The table below gives the surface energy, band gap and electron affinity of 8 films with (001) faces that contain oxygen, calculated with PBE in GPAW.

```
crystal	crystal structure	film	surface energy (J/m²)	band gap (eV)	electron affinity (eV)
BiAsO4(001)	I4_1/a	5.9 Å	0.4	2.52	4.738
YVO4(001)	I4_1/a	11.3 Å	0.6	2.64	4.636
Al4SiO8(001)	C2/m	7.4 Å	1.5	2.38	4.139
TiO2(001)	P4_2/mnm	4.4 Å	1.9	1.37	4.060
ZrGeO4(001)	I4_1/a	8.0 Å	0.8	3.64	3.846
BaWO4(001)	I4_1/a	9.7 Å	0.3	4.48	2.467
Ba2PbO4(001)	I4/mmm	6.7 Å	0.5	1.47	2.275
KClO4(001)	Pnma	3.7 Å	0.1	5.45	1.793
```

There is a general tendency for the surface energy to be lower where the band gap is larger. For ZrGeO4(001) and BiAsO4(001) the tendency is reversed. The band gap is 3.64 eV for ZrGeO4(001) and 2.52 eV for BiAsO4(001), while the surface energy is 0.8 J/m² and 0.4 J/m², so that the surface energy of ZrGeO4(001) is higher despite its larger band gap. The surface energy is highest for TiO2(001) and lowest for KClO4(001), at 1.9 J/m² and 0.1 J/m².